Films with (110) faces: calculated work function, mean nearest-neighbour distance and net spin moment per atom

In the table below are the work function, mean nearest-neighbour distance and net spin moment per atom of 6 films with (110) faces. These values were not taken from elsewhere but calculated by us with PBEsol in GPAW.

\begin{tabular}{lrrrrr}
\hline
crystal & crystal structure & film & work function (eV) & mean nearest-neighbour distance (Å) & net moment per atom (μB) \\
\hline
Ta2Fe(110) & – & 14 Å, Fe at the surface & 4.150 & 2.596 & 0.70 \\
MnAl2Pt3(110) & – & 13 Å, Mn at the surface & 4.756 & 2.583 & 0.70 \\
MnNi2Sb(110) & Heusler & 8.4 Å & 4.475 & 2.498 & 1.01 \\
Mn2ZnAl(110) & P4/mmm & 7.7 Å & 4.438 & 2.554 & 1.30 \\
Fe3Si(110) & Fm-3m & 7.8 Å & 4.914 & 2.394 & 1.44 \\
Fe3Co2Ni(110) & P4/mmm & 8.0 Å & 4.922 & 2.382 & 2.08 \\
\hline
\end{tabular}

Of all the entries, Ta2Fe(110) shows the largest mean nearest-neighbour distance, namely 2.596 Å, and Fe3Co2Ni(110) the smallest, namely 2.382 Å. In most cases, the crystals whose mean nearest-neighbour distance is larger are those whose net spin moment per atom is smaller. This tendency does not hold everywhere. Mn2ZnAl(110) has a larger mean nearest-neighbour distance than MnNi2Sb(110) (2.554 Å against 2.498 Å), yet its net spin moment per atom of 1.30 μB is larger than the 1.01 μB of MnNi2Sb(110).